The table below lists the effective electron mass, effective hole mass and band gap of 8 crystals that contain chromium, all calculated with PBEsol in VASP 6.6.1.

```
crystal     structure  electron mass (mₑ)  hole mass (mₑ)  band gap (eV)
Ca2CrCl2O2     I4/mmm                0.64             1.8            0.4
NaCrS2           R-3m                0.81             2.0            0.9
Rb3Cr2Cl9    P6_3/mmc                2.03             4.0            1.5
CaCrO4       I4_1/amd                1.28             4.8            2.2
CsCrS2           R-3m                0.49             1.3            0.6
MgCrO4           Cmcm                2.62             2.0            2.3
MgCr2O4        spinel                1.00             3.1            0.8
CrAgS2           R-3m                0.53             2.2            0.6
```

The effective electron mass ranges from 0.49 mₑ for CsCrS2 up to 2.62 mₑ for MgCrO4. There is a general tendency for the band gap to be larger in crystals whose effective electron mass is larger. The tendency does not hold for every pair. Ca2CrCl2O2 has the larger effective electron mass (0.64 mₑ against 0.49 mₑ for CsCrS2), yet its band gap of 0.4 eV is smaller than that of CsCrS2, at 0.6 eV. Among the 3 crystals that contain sulfur, the effective electron mass averages 0.61 mₑ, whereas the others give a mean of 1.51 mₑ.